## Calculated net spin moments per atom across crystals of three elements

We computed net spin moments per atom with LDA in VASP for 11 crystals of three elements, and the table gives the results. The geometries come from an earlier relaxation with PBEsol. The mean atomic mass in the table is not a calculated result: it follows directly from the chemical formula.

```
crystal            mean atomic mass (u)  net moment per atom (μB)
NbCrS4 (Cmmm)                      45.5                      0.36
Cr2CdTe4 (spinel)                 103.8                      0.85
MgNiO2 (R-3m)                      28.7                      0.50
CsVSb (P4/nmm)                    101.9                      0.00
CrMo3N4 (P-3m1)                    49.5                      0.00
CaTi2S4 (spinel)                   37.7                      0.17
RbFeS2 (C2/c)                      51.4                      0.22
AlFe3H (Pm-3m)                     39.1                      1.19
TiMnO3 (R3c)                       30.2                      1.00
AlCoRu (Cmcm)                      62.3                      0.55
LiMnO2 (Fddd)                      23.5                      0.00
```

Knowing the net spin moment per atom of a crystal here tells you little about its mean atomic mass.